### Computed elastic constant C12, elastic constant C11 and Poisson's ratio for a set of crystals of space group P-3m1

The table below lists the elastic constant C12, elastic constant C11 and Poisson's ratio of 10 crystals of space group P-3m1, as calculated with SevenNet-0 in SevenNet.

```
crystal,C12 (GPa),C11 (GPa),Poisson's ratio
MnFe3Co2,37.6,241,0.22
Sc3C2Cl,83.8,237,0.26
Sc3C2I,75.8,211,0.27
Sc3C2Br,74.3,213,0.29
Mg3Sb2,35.2,60,0.33
Ce2GdO3,122.0,238,0.34
GaMo4P2C,204.1,286,0.40
Zr2MoN3,234.5,306,0.43
Cr2MoN3,283.9,339,0.45
IrRu6,284.5,318,0.45
```

In Sc3C2Cl 0.26, Sc3C2Br 0.29, Sc3C2I 0.27, where one element is exchanged for successive members of the same group, the Poisson's ratio follows no consistent direction. When the crystals are compared in pairs, the one with the higher Poisson's ratio usually also has the higher elastic constant C12. A counterexample is Mg3Sb2, whose Poisson's ratio (0.33) is higher than that of Sc3C2Cl (0.26) but whose elastic constant C12 (35.2 GPa) is lower than the value for Sc3C2Cl (83.8 GPa). A mean Poisson's ratio of 0.43 is obtained for the 3 crystals that contain molybdenum, compared with 0.31 for the others.